Crystals of space group Amm2: minimum optical phonon frequency and shear modulus

For 10 crystals of space group Amm2, the minimum optical phonon frequency and shear modulus are given in the following table. The values were obtained from calculations with MACE-MPA-0 in MACE.

| crystal | min. optical phonon at Γ (cm⁻¹) | shear modulus (GPa) |
|---|---|---|
| TaNbN2 | 96.3 | 176.66 |
| La2Al4Ni3Ag3 | 59.0 | 39.52 |
| GaIn3BiAs3 | 25.4 | 14.53 |
| GeSn4C3 | 64.0 | 38.88 |
| MnFeNi3Pd3 | 98.0 | 75.34 |
| Al2GaInSbAs3 | 44.5 | 27.32 |
| BaSrRu2O6 | 80.0 | 63.92 |
| ScTiPt2 | 73.5 | 37.57 |
| Ni2AuSn | 39.3 | 29.02 |
| Li8ZrSnO8 | 110.5 | 39.63 |

When the crystals are compared in pairs, the one with the higher shear modulus usually also has the higher minimum optical phonon frequency. Not all crystals follow the trend, as TaNbN2 and Li8ZrSnO8 show. The shear modulus is higher for TaNbN2 (176.66 GPa versus 39.63 GPa), but the minimum optical phonon frequency of TaNbN2, 96.3 cm⁻¹, is lower than that of Li8ZrSnO8, 110.5 cm⁻¹. GeSn4C3 and Li8ZrSnO8 have nearly the same shear modulus, 38.88 GPa and 39.63 GPa, but clearly different values of minimum optical phonon frequency: 64.0 cm⁻¹ for GeSn4C3 and 110.5 cm⁻¹ for Li8ZrSnO8. The highest shear modulus in the table is found for TaNbN2 (176.66 GPa), and the lowest shear modulus for GaIn3BiAs3 (14.53 GPa). Calculations like these are not able to show that every one of these crystals can be made. A number of them exist only on paper.